Using PBE in GPAW, I worked out the band gaps for 8 crystals of space group R3m, and these calculated values make up the table below. Prior to the calculations reported here, each structure was relaxed with LDA. The mean atomic mass is fixed by the formula, so it is not one of the calculated results.

```
crystal     band gap (eV)  mean atomic mass (u)
CdSnN2               0.00                  64.8
SiSn2C               0.00                  69.4
CdHgSeS              0.00                 106.0
AlGaIn2Sb4           0.00                 101.7
BaCaPt3O8            0.55                  68.5
Zn4CdSe2S3           1.44                  62.8
K2TaNbO6             1.94                  44.8
MgScGaO4             3.52                  29.0
```

The mean band gap is 2.00 eV for the 3 crystals that contain oxygen and 0.29 eV for all the others. Crystals whose band gap is larger mostly turn out to have a lower mean atomic mass. One exception concerns BaCaPt3O8 and CdSnN2. The band gap is larger for BaCaPt3O8 (0.55 eV) than for CdSnN2 (0.00 eV), while the mean atomic mass of BaCaPt3O8, at 68.5 u, is higher than that of CdSnN2, at 64.8 u.

This type of calculation does not establish that every crystal listed can be made. Some of them exist only on paper.